### Crystals of space group P2 that contain silicon: calculated density and lattice parameter a

The table below lists density and lattice parameter a for 9 crystals of space group P2 that contain silicon. All values were calculated with PBEsol in GPAW.

```
crystal,density (g/cm³),a (Å)
HfSiGePbO8,7.99,4.5268
HfTiTa2Si8,7.71,4.8453
TaNbSi4,7.43,4.7711
Ti4TaSiGe6,7.42,4.9784
Zr2TiTaSi8,5.81,4.8815
ZrHfSi2O8,5.61,5.2964
ZrHfTiSiO8,5.49,5.3823
Zr2TiVSi8,4.75,4.8411
SiGeSnO6,3.34,5.3909
```

The lattice parameter a and the density broadly move in opposite directions: where the lattice parameter a is larger, the density is mostly lower. An exception appears for Ti4TaSiGe6 and Zr2TiVSi8, where Ti4TaSiGe6 has the larger lattice parameter a (4.9784 Å against 4.8411 Å) but a higher density (7.42 g/cm³ against 4.75 g/cm³). Among these crystals, SiGeSnO6 has the largest lattice parameter a (5.3909 Å) and HfSiGePbO8 the smallest (4.5268 Å).